### Table of effective hole mass and band gap for crystals of four elements

Calculated effective hole mass and band gap (method SCAN, code GPAW) are tabulated for 12 crystals of four elements. The crystal structures had been relaxed beforehand with r2SCAN.

\begin{tabular}{lrr}
\hline
crystal & hole mass (mₑ) & band gap (eV) \\
\hline
NaLiNb2O6 (R3) & 2.739 & 3.80 \\
Ga2InAs2P (Imm2) & 0.126 & 0.81 \\
Mg2AlCuSe4 (I-42m) & 0.956 & 1.91 \\
BaZr2PbO6 (Amm2) & 1.442 & 3.98 \\
Al2InAsP2 (Imm2) & 0.281 & 1.65 \\
Al2GaInS6 (R3) & 0.661 & 2.10 \\
K2NaRhF6 (Fm-3m) & 6.223 & 2.71 \\
Mg2AlCuTe4 (I-42m) & 0.544 & 1.84 \\
La2ScTaO7 (Cmmm) & 1.329 & 3.13 \\
YScIn2N4 (P4mm) & 0.733 & 1.02 \\
YScGaN3 (Imm2) & 0.475 & 1.35 \\
CaMg2CdO4 (Cm) & 2.527 & 2.23 \\
\hline
\end{tabular}

The largest effective hole mass belongs to K2NaRhF6 and the smallest effective hole mass to Ga2InAs2P. A larger band gap mostly goes with a larger effective hole mass. BaZr2PbO6 has a larger band gap than K2NaRhF6, 3.98 eV against 2.71 eV, but a smaller effective hole mass, 1.442 mₑ against 6.223 mₑ. This runs against the trend.